Calculations with PBEsol in the unnamed code provided the maximum atomic spin moment, distance to the site's neighbours and change in volume per atom for the 10 point defects in crystals that contain silicon in the following table.

```
crystal     crystal structure                      defect  max. spin moment of an atom (μB)  mean distance to neighbours (Å)  change in volume (%)
SiO2                     C2/c  Yb-doped, cell of 24 atoms                              0.93                           2.0720                12.845
MgSiO3                    R-3  In-doped, cell of 40 atoms                              0.09                           2.0962                 4.096
SiC               zinc blende  Mg-doped, cell of 54 atoms                              0.18                           2.0982                 1.268
Zr3SiGe2N8               Imm2  Nb-doped, cell of 28 atoms                              0.20                           2.1309                -0.837
HfSiC2                  P-4m2   B-doped, cell of 32 atoms                              0.24                           2.1496                 0.815
SiGe2Sn                  P3m1  Mn-doped, cell of 32 atoms                              3.20                           2.4107                -0.224
Si                    diamond  Mo-doped, cell of 54 atoms                              1.06                           2.4250                 0.442
WMoSi2Ge2                Amm2  Mn-doped, cell of 36 atoms                              0.29                           2.6155                -0.873
UOs2Si2                I4/mmm  Bi-doped, cell of 40 atoms                              1.60                           2.6309                 2.118
WSi2                   I4/mmm  Er-doped, cell of 27 atoms                              2.65                           2.6931                 2.957
```

In general, a larger maximum atomic spin moment goes with a larger distance to the site's neighbours in this table, though not in every case. One case against the tendency: Yb-doped SiO2, with a larger maximum atomic spin moment than Nb-doped Zr3SiGe2N8 (0.93 μB against 0.20 μB), has a distance to the site's neighbours of 2.0720 Å, which is smaller than the 2.1309 Å of Nb-doped Zr3SiGe2N8. Among these crystals, the largest distance to the site's neighbours belongs to Er-doped WSi2, at 2.6931 Å, and the smallest to Yb-doped SiO2, at 2.0720 Å.